**Computed layer spacing, ionisation energy and band gap for a set of sheets that contain selenium**

Listed below are the layer spacing, ionisation energy and band gap of 6 sheets that contain selenium, as obtained from calculations at the r2SCAN+D4 level with VASP 6.6.1.

| crystal | form | layer spacing (Å) | ionisation energy (eV) | band gap (eV) |
|---|---|---|---|---|
| Bi2Sb2Te3Se3 | 2 layers | 10.108 | 5.214 | 0.604 |
| Sb2TeSe2 | 3 layers | 9.912 | 5.356 | 0.683 |
| Sb2Se3 | 2 layers | 9.731 | 5.369 | 0.514 |
| InSe | 2 layers | 8.514 | 5.913 | 1.490 |
| GaSe | 3 layers | 8.046 | 5.560 | 1.813 |
| AlSe | 4 layers | 5.696 | 5.113 | 1.655 |

No consistent tendency in the ionisation energy can be read from the band gap for this set of crystals. With an ionisation energy of 5.913 eV, InSe stands at the top of the set. AlSe stands at the bottom, with 5.113 eV.